For 9 crystals of three elements, the table gives the mean nearest-neighbour distances as PET-OMat-S calculations in UPET 0.3.1 yield them. The formula alone determines the mean atomic mass, so this column is not a calculated result.

| crystal | structure | mean nearest-neighbour distance (Å) | mean atomic mass (u) |
|---|---|---|---|
| CoNiSn8 | C222 | 2.710 | 107 |
| Ce2Br3Cl3 | Pm | 2.976 | 78 |
| AlAsO4 | I-4 | 1.716 | 28 |
| VSiGe | Fdd2 | 2.519 | 51 |
| V3MoC2 | P-3m1 | 2.043 | 45 |
| NbV3O10 | Amm2 | 1.756 | 29 |
| Ag3Au3Sn2 | R-3m | 2.886 | 144 |
| Mn2SiO4 | spinel | 1.831 | 29 |
| Pt6Si2Ge | P-62m | 2.450 | 144 |

Of all entries, Ce2Br3Cl3 shows the largest mean nearest-neighbour distance (2.976 Å), while AlAsO4 shows the smallest (1.716 Å). The table shows a tendency for the mean nearest-neighbour distance to increase along with the mean atomic mass. Compare Pt6Si2Ge with Ce2Br3Cl3: the mean atomic mass of Pt6Si2Ge, 144 u, exceeds that of Ce2Br3Cl3, 78 u, yet the mean nearest-neighbour distance of Pt6Si2Ge, 2.450 Å, is smaller than the 2.976 Å of Ce2Br3Cl3.